Calculated density of states near the Fermi level, outward shift of the neighbours, maximum shift of a host atom and defect formation energy for point defects in crystals that contain germanium

The table lists density of states near the Fermi level, outward shift of the neighbours, maximum shift of a host atom and defect formation energy for 8 point defects in crystals that contain germanium. All values were calculated at the LDA level with GPAW 26.7.0.

```
crystal    crystal structure                                                                        defect  DOS within 0.4 eV of the Fermi level (states/eV per atom)  mean outward shift of neighbours (Å)  max. shift of a host atom (Å)  defect formation energy (eV)
Co2NiGe2                P3m1                    Co vacancy (next to 3 Co, 6 Ge and 2 Ni), cell of 29 atoms                                                        0.9                                -0.008                           0.07                          0.97
Si2Ge3C                 P3m1                                                   C vacancy, cell of 23 atoms                                                        0.2                                -0.238                           1.34                         -1.90
Ge3C                    P3m1                                                   C vacancy, cell of 35 atoms                                                        0.2                                -0.246                           1.50                         -1.04
Zr2Ge2SeS               P4mm              Ge-on-Zr antisite (next to 4 Ge, 4 S and 1 Se), cell of 24 atoms                                                        0.2                                 0.042                           0.07                          4.00
SiGe7Sn4                P3m1                             Si-on-Ge antisite (site 7 of 7), cell of 36 atoms                                                        0.1                                -0.033                           0.03                          0.17
Si3Ge2C                 P3m1                    Ge-on-Si antisite (next to 3 C and 1 Ge), cell of 24 atoms                                                        0.1                                 0.138                           0.18                         -0.01
Si2Ge5C                 P3m1  Ge-on-C antisite, −0.5% biaxial strain in the (0001) plane, cell of 32 atoms                                                        0.1                                 0.338                           0.34                         -2.28
SiGe6Sn                 P3m1                                           Ge-on-Sn antisite, cell of 32 atoms                                                        0.1                                -0.112                           0.14                         -0.21
```

On the whole, the maximum shift of a host atom is smaller in crystals whose defect formation energy is higher. The C vacancy in Ge3C breaks the pattern when set beside the Ge-on-C antisite in Si2Ge5C. Its defect formation energy is higher (-1.04 eV against -2.28 eV). Its maximum shift of a host atom, however, is larger (1.50 Å against 0.34 Å). The Ge-on-Zr antisite in Zr2Ge2SeS has the highest defect formation energy here (4.00 eV). The Ge-on-C antisite in Si2Ge5C has the lowest (-2.28 eV). The 4 crystals that contain carbon have a mean defect formation energy of -1.31 eV. The others average 1.23 eV. No charged defects are considered. Each energy is for atoms exchanged with the pure elements.